Listed in the table are the ionisation energy and minimum direct gap of 7 films that contain indium, computed with r2SCAN+D4 using the VASP code. The structures themselves come from an earlier relaxation with r2SCAN, not from the method used for the properties.

```json
[
  {"crystal": "InAs(001)", "crystal structure": "Pa-3", "film": "11.1 Å", "ionisation energy (eV)": 5.00, "minimum direct gap (eV)": 0.62},
  {"crystal": "Al2InSb3(100)", "crystal structure": "I-4m2", "film": "8.9 Å", "ionisation energy (eV)": 4.97, "minimum direct gap (eV)": 1.28},
  {"crystal": "LiInSi2O6(001)", "crystal structure": "C2/c", "film": "5.1 Å", "ionisation energy (eV)": 6.23, "minimum direct gap (eV)": 1.83},
  {"crystal": "AlIn2SbP2(010)", "crystal structure": "Imm2", "film": "8.6 Å", "ionisation energy (eV)": 4.81, "minimum direct gap (eV)": 0.99},
  {"crystal": "AlGaInN3(100)", "crystal structure": "P2_1", "film": "9.8 Å", "ionisation energy (eV)": 5.54, "minimum direct gap (eV)": 1.71},
  {"crystal": "InI(100)", "crystal structure": "Cmcm", "film": "9.5 Å", "ionisation energy (eV)": 5.41, "minimum direct gap (eV)": 2.04},
  {"crystal": "GaInP2(11-20)", "crystal structure": "P3m1", "film": "8.0 Å", "ionisation energy (eV)": 5.65, "minimum direct gap (eV)": 2.13}
]
```

At one end of the range is GaInP2(11-20), whose minimum direct gap is largest in the table at 2.13 eV, and at the other end is InAs(001), whose minimum direct gap is smallest, at 0.62 eV. Crystals with a higher ionisation energy tend to have a larger minimum direct gap as well, although the trend is not strict.

Look at InAs(001) and Al2InSb3(100) to see that the rule is not strict: InAs(001) has a higher ionisation energy (5.00 eV against 4.97 eV), but a smaller minimum direct gap (0.62 eV against 1.28 eV). Although the ionisation energy is almost equal for InAs(001) (5.00 eV) and Al2InSb3(100) (4.97 eV), their minimum direct gap differs clearly, 0.62 eV against 1.28 eV.